Using LDA in FLEUR, we calculated the band gaps of 11 crystals that contain bromine, and the results are collected in the table below. The structures used here come from an earlier relaxation with rev-vdW-DF2, a different method from the one used for the values. Mean atomic masses come straight from the formulae rather than from the calculations.

| crystal | structure | mean atomic mass (u) | band gap (eV) |
|---|---|---|---|
| BiBr3 | P2_1/c | 112.17 | 2.5 |
| PbBrF | P4/nmm | 102.03 | 2.4 |
| PbBr2 | Cmce | 122.34 | 2.3 |
| PbBr2 | CdI2 type | 122.34 | 2.2 |
| GeIBr | P3m1 | 93.14 | 2.0 |
| InBr | Cmcm | 97.36 | 1.0 |
| NiBr2 | CdI2 type | 72.83 | 0.2 |
| WMoP2Br2 | P-6m2 | 83.59 | 0.0 |
| Sb4BrN | P3m1 | 96.83 | 0.0 |
| NbMnBr6 | P-31m | 78.41 | 0.0 |
| Cr2PIBr2 | Pmm2 | 70.28 | 0.0 |

On the whole, crystals with a larger band gap also have a higher mean atomic mass, though the rule is not strict. One pair that breaks the pattern is NiBr2 and Sb4BrN. Although NiBr2 has a larger band gap (0.2 eV, compared with 0.0 eV for Sb4BrN), its mean atomic mass is lower (72.83 u, compared with 96.83 u). Among the 3 crystals that contain lead, the mean band gap comes to 2.3 eV, whereas the other crystals average 0.7 eV. LDA generally underestimates band gaps compared with measured values.